**Crystals that contain tellurium: calculated densities of states near the Fermi level**

We report the densities of states near the Fermi level of 8 crystals that contain tellurium, calculated at the optB88-vdW level with CP2K. Prior to these calculations, all structures were relaxed using r2SCAN+D3(BJ). The column for mean atomic mass is taken from the formula and is not a result of the calculations.

```
crystal      structure  DOS within 0.2 eV of the Fermi level (states/eV per atom)  mean atomic mass (u)
NbTeS            P-6m2                                                        1.1                    84
TaWTe2S2            Cm                                                        0.6                   114
Sn2TeSe3          P3m1                                                        0.5                   100
ZrTe2             R-3m                                                        0.3                   115
Zr2TeSe3          P3m1                                                        0.2                    91
TiPtTe2Se2          Pm                                                        0.2                   109
ZrHf2Te2Se4       P3m1                                                        0.2                   113
TiPtTeSe3           Pm                                                        0.2                   101
```

The mean atomic mass and the density of states near the Fermi level do not appear to be related in any systematic way here. The mean atomic mass of TaWTe2S2 (114 u) is very close to that of ZrHf2Te2Se4 (113 u), whereas their densities of states near the Fermi level are distinctly different, at 0.6 states/eV per atom and 0.2 states/eV per atom respectively. Among the 5 crystals that contain selenium, the mean density of states near the Fermi level is 0.3 states/eV per atom. The remaining crystals have a mean of 0.7 states/eV per atom.